The table holds calculated band gap and effective electron mass of 7 crystals that contain oxygen. Method: LDA. Program: VASP 6.6.1. The crystal structures were relaxed beforehand with r2SCAN, a different method. The mean atomic mass is not a calculated result. It follows from the formula.

| crystal | structure | band gap (eV) | electron mass (mₑ) | mean atomic mass (u) |
|---|---|---|---|---|
| Bi2IBrO2 | Pmn2_1 | 1.875 | 0.524 | 109 |
| ZrSnPb2O6 | P4/mmm | 2.292 | 0.279 | 72 |
| CaPbO3 | R-3 | 1.569 | 0.336 | 59 |
| Si2SnO6 | C222 | 3.226 | 0.619 | 30 |
| HfSiO4 | P6_3mc | 4.707 | 0.646 | 45 |
| SrNiO3 | P6_3/mmc | 0.977 | 1.227 | 39 |
| K3NaTe2O6 | P-3 | 3.483 | 1.172 | 41 |

The band gap is largest for HfSiO4 (4.707 eV) and smallest for SrNiO3 (0.977 eV). The mean atomic mass varies without clear relation to the band gap.

With LDA, calculated band gaps are usually too small compared with measurement.